### Crystals that contain hafnium: Young's modulus, minimum optical phonon frequency and maximum zone-centre phonon frequency without LO shift

For 18 crystals that contain hafnium, the Young's modulus, minimum optical phonon frequency and maximum zone-centre phonon frequency without LO shift were calculated with PBEsol in the unnamed plane-wave code, and the results are collected in the table.

| crystal | structure | Young's modulus (GPa) | min. optical phonon at Γ (cm⁻¹) | max. phonon at Γ, no LO shift (cm⁻¹) |
|---|---|---|---|---|
| Mg2HfGeSe6 | R3 | 56 | 49.90 | 242.84 |
| HfTiSi3Ge | C2 | 250 | 127.76 | 388.98 |
| HfVN2 | R3m | 189 | 125.55 | 540.55 |
| HfMo2 | cubic Laves | 195 | 142.01 | 344.03 |
| Hf4CN2 | I-4m2 | 292 | 129.26 | 590.02 |
| HfNbN2 | Pmm2 | 453 | 163.65 | 550.59 |
| ZrHfSn | P-62m | 146 | 68.43 | 221.58 |
| HfVWC3 | P3m1 | 486 | 101.42 | 667.13 |
| ZrHf5 | P-6m2 | 136 | 35.64 | 134.70 |
| HfTa3C4 | I4/mmm | 543 | 117.64 | 652.24 |
| HfTaNb2N4 | P-6m2 | 504 | 86.62 | 655.98 |
| HfTiO4 | I4_1md | 267 | 63.79 | 797.57 |
| HfCo4Ge6 | I-42m | 170 | 83.85 | 339.91 |
| Zr3HfN4 | P4/mmm | 413 | 122.71 | 528.64 |
| HfVMn2 | Heusler | 202 | 226.59 | 248.55 |
| HfFe2 | cubic Laves | 227 | 148.76 | 363.90 |
| Hf4CN2 | I4/mmm | 316 | 128.71 | 654.74 |
| ZrHfCO | P4/mmm | 339 | 161.58 | 549.72 |

- The highest Young's modulus in the table belongs to HfTa3C4 (543 GPa), the lowest to Mg2HfGeSe6 (56 GPa).
- As a rule, the crystals with the higher Young's modulus are also those whose maximum zone-centre phonon frequency without LO shift is higher.
- One counterexample is HfNbN2, whose Young's modulus of 453 GPa is higher than that of HfTiO4 (267 GPa), although its maximum zone-centre phonon frequency without LO shift, 550.59 cm⁻¹, is lower than the 797.57 cm⁻¹ of HfTiO4.
- Of the crystals listed, 3 contain germanium. Their mean Young's modulus is 159 GPa, while that of the others is 314 GPa.